For 13 films that contain titanium, the density of states near the Fermi level and work function were calculated with RPBE, using SIESTA, and the results are collected in the table. Lattice and atomic positions were taken from an earlier relaxation carried out with PBEsol.

| crystal | crystal structure | film | DOS within 0.2 eV of the Fermi level (states/eV per atom) | work function (eV) |
|---|---|---|---|---|
| TiTa(010) | Cmmm | 13.7 Å | 1.71 | 3.96 |
| Ti3Sn(0001) | P6_3/mmc | 9.4 Å | 1.46 | 3.80 |
| Ti2TaAl3(110) | Pmmm | 6.9 Å | 0.99 | 4.08 |
| TiAg(100) | P4/nmm | 7.2 Å | 0.88 | 3.10 |
| TiSi(001) | Pnma | 9.9 Å | 0.84 | 3.69 |
| TiZn3(111) | Cu3Au type | 17.8 Å | 0.76 | 3.01 |
| TiNbGe2(010) | Cmmm | 7.0 Å | 0.75 | 3.54 |
| TiPtSi2(100) | Pmn2_1 | 6.0 Å | 0.61 | 4.30 |
| TiH2(110) | fluorite | 9.3 Å | 0.55 | 2.51 |
| HfTiSi2(100) | Pmn2_1 | 5.5 Å | 0.51 | 3.57 |
| TiAl2(010) | Cmmm | 6.0 Å | 0.42 | 3.90 |
| HfTiNbN3(110) | I4mm | 8.7 Å | 0.39 | 2.31 |
| TiVO4(010) | Cmmm | 9.8 Å | 0.33 | 5.09 |

Between the density of states near the Fermi level and the work function, no consistent trend can be seen here. Of all crystals in the table, TiTa(010) has the highest density of states near the Fermi level, at 1.71 states/eV per atom, and TiVO4(010) the lowest, at 0.33 states/eV per atom.